### Calculated minimum direct gaps of crystals that contain oxygen

Listed are 9 crystals that contain oxygen and their minimum direct gaps. The calculations used PBEsol0 and were carried out in the unnamed plane-wave code. Before these calculations, the structures had been relaxed with PBE. No calculation lies behind the mean atomic mass. It follows directly from the formula.

\begin{tabular}{lrr}
\hline
crystal & minimum direct gap (eV) & mean atomic mass (u) \\
\hline
KBiO2 (R-3m) & 3.377 & 70.02 \\
HfGe2SnO8 (Cm) & 4.874 & 47.54 \\
NaAu7O4 (C2/m) & 2.346 & 122.15 \\
La2SiGeO7 (Cm) & 6.583 & 44.59 \\
YAlO3 (cubic perovskite) & 5.711 & 32.78 \\
Hf3SnO8 (P4/mmm) & 3.725 & 65.18 \\
YAlO3 (I4/mcm) & 5.988 & 32.78 \\
ZrSO (P4/nmm) & 2.260 & 46.43 \\
Ca2ZrTiO6 (I4/m) & 5.139 & 31.52 \\
\hline
\end{tabular}

Where the minimum direct gap is larger, the mean atomic mass is mostly lower. Compare La2SiGeO7 with Ca2ZrTiO6. With 6.583 eV against 5.139 eV, La2SiGeO7 has the larger minimum direct gap. Its mean atomic mass, however, is higher, at 44.59 u against 31.52 u. La2SiGeO7 has the largest minimum direct gap in the table, 6.583 eV. The smallest minimum direct gap belongs to ZrSO, at 2.260 eV.